Data for films with (001) faces that contain oxygen: mean nearest-neighbour distance and surface energy

Values of mean nearest-neighbour distance and surface energy are given for 16 films with (001) faces that contain oxygen. They were obtained from rigid-ion Morse calculations run in LAMMPS 22 Jul 2025.

```
crystal        crystal structure    film  mean nearest-neighbour distance (Å)  surface energy (J/m²)
SrO(001)               rock salt  10.3 Å                                 2.57                  0.590
Ba2ZrO4(001)              I4/mmm   6.7 Å                                 2.34                  0.617
Ba2TiO4(001)              I4/mmm  20.2 Å                                 2.21                  0.626
MnO(001)               rock salt  13.3 Å                                 2.22                  0.964
MgO(001)               rock salt  17.0 Å                                 2.12                  1.109
NiO(001)               rock salt  10.2 Å                                 2.09                  1.110
LiScO2(001)             P4_12_12   4.9 Å                                 1.98                  1.324
MgGeO3(001)                 C2/m  22.9 Å                                 1.77                  1.343
Sc2SnO5(001)                Cmcm  15.7 Å                                 2.01                  1.382
GdScO3(001)                 Pnma  10.9 Å                                 2.13                  1.449
MgSn2O5(001)                Cmcm  15.3 Å                                 1.97                  1.996
ZnSn2O5(001)                Cmcm   5.2 Å                                 1.94                  2.024
Si2SnO6(001)                C2/c   5.1 Å                                 1.65                  2.075
Al2Si2O7(001)               C2/c   8.8 Å                                 1.61                  2.382
TiO2(001)                 rutile   4.4 Å                                 1.81                  2.399
MgZr2O5(001)                Cmcm  10.4 Å                                 2.01                  2.520
```

Of the crystals listed, MgZr2O5(001) has the highest surface energy (2.520 J/m²) and SrO(001) the lowest (0.590 J/m²). A higher surface energy mostly goes with a smaller mean nearest-neighbour distance in these crystals. A deviation: MgZr2O5(001) has surface energy 2.520 J/m² and mean nearest-neighbour distance 2.01 Å, while MgGeO3(001) has surface energy 1.343 J/m² and mean nearest-neighbour distance 1.77 Å. Although the surface energy of MgZr2O5(001) is higher, its mean nearest-neighbour distance is larger. Another exception concerns GdScO3(001) and LiScO2(001). Although GdScO3(001) has a higher surface energy than LiScO2(001) (1.449 J/m² against 1.324 J/m²), its mean nearest-neighbour distance is larger: 2.13 Å against 1.98 Å.